### Crystals that contain tungsten: formation energies

The table lists the formation energies of 15 crystals that contain tungsten, calculated with r2SCAN in GPAW. The mean atomic masses were not computed but derived from the formulas.

```
crystal     structure  formation energy (eV/atom)  mean atomic mass (u)
WGeO4            Pnna                      −1.942                    53
Zr2Ta4WC7          Cm                      −0.733                    84
Ta4NbW3C4          Pm                      −0.472                   118
NbAl6W           C2/m                      −0.312                    55
ZrTaW2Si8        C222                      −0.300                    72
TaNbAl12W2       Pmmm                      −0.286                    60
Ru2W3Si10        C2/m                      −0.273                    69
W2Si3Ge        I4_1md                      −0.179                    87
TaReW            Amm2                      −0.176                   184
TaNi6W          P-6m2                      −0.157                    90
TaW6Mo           R-3m                      −0.054                   172
Ta2NbW3          Cmmm                      −0.053                   168
W6C5             C2/m                       0.080                   106
W5Te8            C2/m                       0.090                   149
AgW3             Immm                       0.600                   165
```

At 0.600 eV/atom, the formation energy of AgW3 is the highest in the table. At −1.942 eV/atom, that of WGeO4 is the lowest. For most crystals, the higher the formation energy, the higher the mean atomic mass.

Compare Ru2W3Si10 and Ta4NbW3C4. With −0.273 eV/atom, the formation energy of Ru2W3Si10 is higher than the −0.472 eV/atom of Ta4NbW3C4, yet its mean atomic mass, 69 u, is lower than 118 u. For W2Si3Ge the formation energy is −0.179 eV/atom, for TaReW it is −0.176 eV/atom, almost the same. The mean atomic mass, by contrast, is 87 u for W2Si3Ge and 184 u for TaReW.